The table lists the longitudinal speed of sound and density of states near the Fermi level of 13 crystals that contain niobium, calculated with PBEsol in VASP 6.6.1.

```
crystal,structure,longitudinal speed of sound (km/s),DOS within 0.2 eV of the Fermi level (states/eV per atom)
BaNbPO2,P4/mmm,6.314,0.26
NbMo2,Fmmm,6.259,0.54
NbAl6W,Cmmm,6.765,0.39
NbPt,R-3m,4.899,0.77
TiNb2Si2,P4/mbm,7.663,0.28
Nb3W,P2/m,4.915,1.05
NbAlRu2,Heusler,6.709,0.08
TaNbW2,Cmm2,4.854,0.65
NbMo,Cmme,6.007,0.63
NbC,rock salt,8.753,0.36
Nb6BiSb,Pm-3,5.376,0.51
HfNbSi,P3m1,4.628,0.62
Ta3NbC4,P4/mmm,6.962,0.31
```

NbC has the highest longitudinal speed of sound in the set, 8.753 km/s, while HfNbSi has the lowest longitudinal speed of sound, 4.628 km/s. Crystals with a higher longitudinal speed of sound tend to have a lower density of states near the Fermi level. NbC has a higher longitudinal speed of sound than NbAlRu2, 8.753 km/s against 6.709 km/s. Its density of states near the Fermi level is nevertheless higher, 0.36 states/eV per atom against 0.08 states/eV per atom. Nb3W and HfNbSi also depart from the tendency. Although Nb3W has the higher longitudinal speed of sound of the two (4.915 km/s against 4.628 km/s), its density of states near the Fermi level of 1.05 states/eV per atom is higher than the 0.62 states/eV per atom found for HfNbSi.